### Distance to the site's neighbours and change in volume per atom across silver-doped crystals that contain ruthenium

We now look at 6 silver-doped crystals that contain ruthenium. Their distance to the site's neighbours and change in volume per atom, as given below, come from PET-MAD-S 1.6 calculations carried out in UPET.

```
crystal   crystal structure                                                                defect  mean distance to neighbours (Å)  change in volume (%)
AlRu              CsCl type                                            Ag-doped, cell of 32 atoms                            2.681                  0.83
PtRu5                 P-6m2  Ag-doped, +1.5% biaxial strain in the (0001) plane, cell of 24 atoms                            2.746                  0.51
MgRuSn4              I4/mcm                                            Ag-doped, cell of 24 atoms                            2.961                 -0.33
Al2NiRu              P4/mmm                                            Ag-doped, cell of 32 atoms                            2.760                  0.77
Al3Ru4Mo             I4/mmm                                            Ag-doped, cell of 32 atoms                            2.690                  0.96
TaAlRu2              P4/mmm                                            Ag-doped, cell of 32 atoms                            2.900                  0.82
```

Among these crystals, Ag-doped Al3Ru4Mo has the largest change in volume per atom, at 0.96 %, and Ag-doped MgRuSn4 the smallest change in volume per atom, at -0.33 %. There is a general tendency for the change in volume per atom to be smaller in crystals whose distance to the site's neighbours is larger. An exception appears with Ag-doped TaAlRu2 and Ag-doped PtRu5. The change in volume per atom of Ag-doped TaAlRu2 is larger (0.82 %, against 0.51 % for Ag-doped PtRu5), even though Ag-doped TaAlRu2 has the larger distance to the site's neighbours (2.900 Å, against 2.746 Å).